## Formation energy, minimum direct gap and refractive index of crystals that contain magnesium

Calculations with r2SCAN in the unnamed plane-wave code give the formation energy, minimum direct gap and refractive index of the 8 crystals that contain magnesium listed in the table below.

```
crystal      structure  formation energy (eV/atom)  minimum direct gap (eV)  long-wavelength refractive index
MgSiSe3            R-3                      -0.708                      1.4                             2.923
Mg2Zn2CdSe5       Imm2                      -1.067                      2.0                             2.331
MgCd3Se2S2        Cmm2                      -0.979                      1.7                             2.316
MgTiO3             R3c                      -3.223                      4.1                             2.166
La2MgSiO6          R-3                      -3.440                      4.6                             2.089
MgNb2O6           C2/m                      -2.921                      4.4                             2.031
LiMg2GaS4        I-42m                      -1.434                      3.9                             2.022
LaMg2TaO6         C2/m                      -3.088                      3.8                             1.967
```

The formation energy spans a range from -3.440 eV/atom for La2MgSiO6 up to -0.708 eV/atom for MgSiSe3. The formation energy tends to run against the minimum direct gap. Crystals whose minimum direct gap is larger mostly show a lower formation energy, though not in every case. Exceptions exist, and MgNb2O6 and MgTiO3 provide one. Although MgNb2O6 has the larger minimum direct gap of the two, 4.4 eV against 4.1 eV, its formation energy of -2.921 eV/atom is higher than that of MgTiO3, -3.223 eV/atom. The 4 crystals that contain oxygen have a mean formation energy of -3.168 eV/atom, the others one of -1.047 eV/atom.